# Calculated values of maximum gap near the Fermi level and maximum atomic spin moment for point defects in crystals that contain oxygen

For 9 point defects in crystals that contain oxygen, the maximum gap near the Fermi level and maximum atomic spin moment were calculated with HSE06@PBE using GPAW 26.7.0. The results are given in the table below. The geometries used here were taken from earlier relaxations with r2SCAN.

| crystal | crystal structure | defect | max. gap near the Fermi level (eV) | max. spin moment of an atom (μB) |
|---|---|---|---|---|
| SiO2 | C2 | 6.25% N | 3.84 | 0.28 |
| NaNO2 | Imm2 | 25% C | 2.59 | 0.18 |
| LuYTa2O8 | C2 | Mo-doped, cell of 24 atoms | 2.66 | 0.76 |
| Na4SeSO8 | F222 | Cl-doped, cell of 28 atoms | 3.23 | 0.14 |
| HfGeO4 | I4_1/a | N-doped, cell of 24 atoms | 2.76 | 0.28 |
| B3BiO6 | C2 | B vacancy (4-fold site), cell of 29 atoms | 2.41 | 0.46 |
| MgZnO2 | R-3m | F interstitial, cell of 29 atoms | 3.11 | 0.31 |
| Y2TaNbO8 | C2 | Hf-doped, cell of 24 atoms | 3.86 | 0.65 |
| TaAlO4 | Pbcn | Ta vacancy, cell of 47 atoms | 2.13 | 0.65 |

The maximum atomic spin moment was largest for Mo-doped LuYTa2O8 (0.76 μB) and smallest for Cl-doped Na4SeSO8 (0.14 μB). No clear relation between the maximum atomic spin moment and the maximum gap near the Fermi level was found in this table.